Each row of the table is one of 19 crystals that contain silicon, and the columns give the minimum direct gap, density and mean nearest-neighbour distance. These numbers were not measured but calculated, with r2SCAN in VASP 6.6.1.

| crystal | structure | minimum direct gap (eV) | density (g/cm³) | mean nearest-neighbour distance (Å) |
|---|---|---|---|---|
| Zr3Si2O10 | C2/m | 3.357 | 4.631 | 1.8178 |
| Ti3SiO8 | Pm | 3.330 | 2.736 | 1.7691 |
| LuYSi2O7 | C2 | 5.358 | 5.089 | 1.7371 |
| SiGeAs2O | P2_1 | 1.424 | 4.219 | 1.9707 |
| Ca2Si | antifluorite | 0.783 | 1.952 | 3.1038 |
| Si2SnCO8 | C2 | 3.752 | 3.634 | 1.5530 |
| CdMoSiO6 | P312 | 2.463 | 5.438 | 1.8603 |
| SnSiO4 | R-3m | 3.552 | 2.619 | 1.6824 |
| CdCuAgSiSe4 | I-4 | 0.658 | 5.437 | 2.4039 |
| MgSiAs2O8 | Amm2 | 2.995 | 4.089 | 1.7150 |
| HfSi2GeO8 | C2/m | 4.115 | 6.486 | 1.8216 |
| RbAlSiO4 | P6_3 | 5.324 | 3.204 | 1.8426 |
| Si4Ge11Sn | Pm | 0.220 | 4.703 | 2.4178 |
| Si4GePbN8 | Pm | 2.078 | 5.095 | 1.7693 |
| MgZnSi2O6 | C2/c | 4.868 | 3.699 | 1.6953 |
| Si2Ge3Sn | Pmn2_1 | 0.245 | 4.606 | 2.4217 |
| TiSiN2O | Cc | 2.821 | 2.830 | 1.7065 |
| Si5Ge | I-4m2 | 0.789 | 2.872 | 2.3650 |
| HfGa4Si2GeO14 | Cm | 3.594 | 5.333 | 1.7427 |

The crystal with the largest mean nearest-neighbour distance is Ca2Si (3.1038 Å), and the one with the smallest mean nearest-neighbour distance is Si2SnCO8 (1.5530 Å). As a rule, crystals with a larger minimum direct gap have a smaller mean nearest-neighbour distance, though the rule does not hold in every case.

One exception is given by RbAlSiO4 and TiSiN2O, with values of minimum direct gap of 5.324 eV and 2.821 eV and values of mean nearest-neighbour distance of 1.8426 Å and 1.7065 Å. Here the crystal with the larger minimum direct gap, RbAlSiO4, has the larger mean nearest-neighbour distance. It is instructive to compare Ca2Si with Si5Ge. Their minimum direct gap is almost the same (0.783 eV and 0.789 eV), yet the mean nearest-neighbour distance is 3.1038 Å for Ca2Si and 2.3650 Å for Si5Ge.